### Sheets that contain titanium and their energy above the bulk and work function

This table holds the energy above the bulk and work function of 13 sheets that contain titanium. The numbers come from PBE+D3(BJ) calculations run in GPAW.

| crystal | form | energy above the bulk (J/m²) | work function (eV) |
|---|---|---|---|
| TiTe2 | 3 layers | 0.69 | 4.833 |
| Ti2Sn2SeS7 | 2 layers | 0.42 | 6.110 |
| Hf2TiTe3Se3 | 2 layers | 0.51 | 4.904 |
| HfTiSe3S | single layer | 0.47 | 5.325 |
| HfTiTe10 | 2 layers | 0.40 | 4.480 |
| Ti3SnS8 | single layer | 0.45 | 6.049 |
| Zr2TiSe5S | 2 layers | 0.49 | 5.382 |
| ZrHfTi2Se8 | 2 layers | 0.52 | 5.337 |
| ZrTiAs2Br2 | single layer | 0.46 | 4.862 |
| Ti2SeS2 | single layer | 0.43 | 4.602 |
| ZrTiSe2S2 | single layer | 0.48 | 5.427 |
| TiTaTe2S2 | single layer | 0.54 | 4.657 |
| TiBrO | single layer | 0.33 | 4.766 |

We find no clear link between energy above the bulk and work function in this data. The work function spans from 4.480 eV for HfTiTe10 to 6.110 eV for Ti2Sn2SeS7.